Computed gap between filled and empty levels and maximum atomic spin moment for point defects in crystals that contain oxygen

Below are calculated values for 11 point defects in crystals that contain oxygen. The table gives the gap between filled and empty levels and maximum atomic spin moment, computed with RS-DDH in the unnamed code. All structures come from an earlier relaxation with r2SCAN.

| crystal | crystal structure | defect | gap between filled and empty levels (eV) | max. spin moment of an atom (μB) |
|---|---|---|---|---|
| BiFeO3 | R3c | Se-doped, cell of 40 atoms | 0.4 | 3.940 |
| AlCuO2 | P6_3/mmc | Pt-doped, cell of 32 atoms | 0.5 | 0.282 |
| Sr2Ti3O8 | C2/m | Ta-doped, cell of 26 atoms | 1.1 | 0.683 |
| Ga4GeO8 | C2/m | Cd-doped, cell of 26 atoms | 1.5 | 0.286 |
| Ni2SiO4 | spinel | As-doped, cell of 56 atoms | 1.5 | 1.722 |
| TaInO4 | P2/c | Ir-doped, cell of 24 atoms | 2.0 | 0.964 |
| CaTiO3 | Pnma | V-doped, cell of 40 atoms | 2.5 | 0.822 |
| Y3TaO7 | Cmcm | Mo-doped, cell of 44 atoms | 2.7 | 0.611 |
| ScVO4 | I4_1/a | Mn-doped, cell of 24 atoms | 3.3 | 1.685 |
| SiO2 | P4_12_12 | 6.25% Au | 3.4 | 0.349 |
| MgTi2O5 | Cmcm | Cu-doped, cell of 48 atoms | 4.1 | 0.771 |

Se-doped BiFeO3 has the largest maximum atomic spin moment in the table, 3.940 μB. Pt-doped AlCuO2 has the smallest, 0.282 μB. No clear link between the maximum atomic spin moment and the gap between filled and empty levels appears in these results.